**Distance to the site's neighbours and substitution energy of point defects in crystals that contain copper**

The distance to the site's neighbours and substitution energy given below were computed for 11 point defects in crystals that contain copper at the r2SCAN+SOC level, with the unnamed plane-wave code used for all runs.

| crystal | crystal structure | defect | mean distance to neighbours (Å) | substitution energy (eV) |
|---|---|---|---|---|
| CaCuO2 | P4/mmm | Te-doped, cell of 32 atoms | 2.01 | 1.185 |
| LaCuO3 | R-3c | Ag-doped, cell of 40 atoms | 2.07 | 2.163 |
| Cu2S | Cmcm | P-doped, cell of 24 atoms | 2.22 | 0.745 |
| Cu4SeO | P-43m | Br-doped, cell of 24 atoms | 2.30 | 2.204 |
| BaCu6As2 | P4/mmm | P-doped, cell of 36 atoms | 2.34 | −0.169 |
| CuAg2PSe4 | I-4 | As-doped, cell of 40 atoms | 2.39 | 0.261 |
| Al3Cu2 | P-3m1 | Ge-doped, cell of 30 atoms | 2.53 | 1.194 |
| Cu2ZnSnS4 | I-4 | Na-doped, cell of 32 atoms | 2.57 | −1.116 |
| Cu3Au | Cu3Au type | Ag-doped, cell of 32 atoms | 2.64 | 0.587 |
| CuPd | CsCl type | Cd-doped, cell of 32 atoms | 2.67 | −0.649 |
| CuAu | P4/mmm | Pt-doped, cell of 32 atoms | 2.71 | −0.272 |

Substitution energy and distance to the site's neighbours run roughly against each other: the crystals with a higher substitution energy mostly have a smaller distance to the site's neighbours. A counterexample is given by Br-doped Cu4SeO and Te-doped CaCuO2. Although Br-doped Cu4SeO has the higher substitution energy (2.204 eV against 1.185 eV), a larger distance to the site's neighbours is obtained for it (2.30 Å against 2.01 Å). The same is seen when Ge-doped Al3Cu2 is compared with P-doped Cu2S. Although the substitution energy of Ge-doped Al3Cu2 is higher (1.194 eV vs. 0.745 eV), the distance to the site's neighbours of Ge-doped Al3Cu2 is larger, at 2.53 Å compared with 2.22 Å for P-doped Cu2S. Averaged over the 3 crystals that contain oxygen, the substitution energy comes to 1.851 eV, while the other crystals give a mean of 0.073 eV. Similar substitution energy does not mean similar distance to the site's neighbours here: Te-doped CaCuO2 and Ge-doped Al3Cu2 are at 1.185 eV and 1.194 eV in substitution energy, but at 2.01 Å and 2.53 Å in distance to the site's neighbours. The lowest substitution energy is obtained for Na-doped Cu2ZnSnS4 (−1.116 eV) and the highest substitution energy for Br-doped Cu4SeO (2.204 eV). Only neutral defects are considered. Their energies are for atoms exchanged with the pure elements.